We start from 10 point defects in crystals that contain selenium. For each of them the table gives the distance to the site's neighbours and change in volume per atom, calculated at the Stillinger-Weber level with LAMMPS 22 Jul 2025.

```
crystal    crystal structure                      defect  mean distance to neighbours (Å)  change in volume (%)
ZnCdSe2                  R3m  Hg-doped, cell of 28 atoms                             2.63                   1.6
Cd4Se3S                   Cm  Te-doped, cell of 32 atoms                             2.73                   1.3
Zn3Hg2Se5                R3m  Cd-doped, cell of 30 atoms                             2.61                   1.3
Zn2TeSe                 P3m1  Cd-doped, cell of 36 atoms                             2.66                   0.9
Hg2SeS                  P3m1  Cd-doped, cell of 36 atoms                             2.55                  −0.1
HgSe             zinc blende   S-doped, cell of 54 atoms                             2.56                  −0.4
Cd8Te3Se5                 Cm   S-doped, cell of 32 atoms                             2.58                  −0.7
ZnSe                wurtzite   S-doped, cell of 36 atoms                             2.38                  −0.7
Hg3Te2Se               I-4m2   S-doped, cell of 30 atoms                             2.58                  −0.8
CdSe             zinc blende  Zn-doped, cell of 32 atoms                             2.50                  −1.2
```

Of the crystals in the table, Hg-doped ZnCdSe2 has the largest change in volume per atom, 1.6 %, and Zn-doped CdSe has the smallest, −1.2 %. In most cases, the crystal with the larger distance to the site's neighbours also has the larger change in volume per atom. A counterexample is found in S-doped Cd8Te3Se5 and Cd-doped Hg2SeS: 2.58 Å against 2.55 Å in distance to the site's neighbours, so S-doped Cd8Te3Se5 has the larger distance to the site's neighbours, but −0.7 % against −0.1 % in change in volume per atom, so its change in volume per atom is smaller. The 4 crystals that contain zinc have a mean change in volume per atom of 0.8 %, the others one of −0.3 %.